# Volume per atom and formation energy of selected crystals of space group P-6m2 that contain germanium

The table lists the volume per atom and formation energy of 8 crystals of space group P-6m2 that contain germanium, calculated with PBEsol in VASP 6.6.1.

```
crystal,volume per atom (Å³),formation energy (eV/atom)
VCo2Ir2Ge,12.90,-0.07
ZrCo6NiGe5,12.52,-0.30
ZrCo6PtGe5,12.90,-0.32
Pd3Ge2,16.14,-0.34
TaPt4Ge,15.66,-0.38
Pd4SiGe,14.23,-0.50
RbGe2AsBr2,27.25,-0.60
GeSn2O3,14.38,-0.76
```

Where the volume per atom is larger, the formation energy is mostly lower. The tendency does not hold for Pd3Ge2 and Pd4SiGe. Although Pd3Ge2 has the larger volume per atom of the two (16.14 Å³, 14.23 Å³), its formation energy of -0.34 eV/atom is higher than the -0.50 eV/atom of Pd4SiGe. The volume per atom ranges from 12.52 Å³ for ZrCo6NiGe5 to 27.25 Å³ for RbGe2AsBr2.